### Crystals that contain lead: minimum direct gaps

This entry holds the minimum direct gaps of 6 crystals that contain lead, as calculated with PW91 in ABINIT 10.8.3. The crystal structures had been relaxed with PBE before these calculations. The mean atomic mass is fixed by the formula and is not an output of the calculations.

| crystal | mean atomic mass (u) | minimum direct gap (eV) |
|---|---|---|
| Ge2PbTe3 (P-3m1) | 122.5 | 0.59 |
| TiSnPb2O6 (P4/mmm) | 67.7 | 1.91 |
| Ba2ZrPbO6 (Fm-3m) | 66.9 | 1.94 |
| Sc2HfPbO6 (P4/mmm) | 57.2 | 1.03 |
| NbPbAsO6 (P312) | 52.3 | 1.26 |
| Si7PbC8 (P3m1) | 31.2 | 0.80 |

The largest minimum direct gap in the table belongs to Ba2ZrPbO6 (1.94 eV), the smallest to Ge2PbTe3 (0.59 eV). Knowing the minimum direct gap of a crystal here says little about its mean atomic mass.

It should be kept in mind that calculations like these do not show which of the crystals can be made. Some have so far been described only on paper.